# Computed volume per atom and band gap for a set of crystals of space group P-6m2 that contain oxygen

Every value in the table below is a calculated one: SIESTA 5.4.2 was used with LDA to obtain the volume per atom and band gap of 14 crystals of space group P-6m2 that contain oxygen.

| crystal | volume per atom (Å³) | band gap (eV) |
|---|---|---|
| Al2CuAgO4 | 10.2 | 1.4 |
| MgCuO2 | 10.5 | 0.0 |
| NaZnCO3F | 10.7 | 2.3 |
| Mg3ZnO4 | 10.8 | 2.5 |
| Ga2CuAgO4 | 11.2 | 0.6 |
| Mg5CdO6 | 11.8 | 1.9 |
| Sc2CuAgO4 | 12.7 | 2.1 |
| Y2GaInO6 | 12.9 | 2.3 |
| ZnCd3O4 | 13.9 | 0.0 |
| SrCaO2 | 14.5 | 2.9 |
| In2CO | 15.1 | 0.0 |
| Y2CuAgO4 | 15.3 | 2.5 |
| LiBiO2 | 15.5 | 1.1 |
| CuAgBi2O4 | 17.5 | 0.3 |

Y2CuAgO4 and LiBiO2 have nearly the same volume per atom, 15.3 Å³ and 15.5 Å³, but clearly different values of band gap: 2.5 eV and 1.1 eV. There is no obvious tendency connecting volume per atom and band gap in this table, so one cannot be used to guess the other.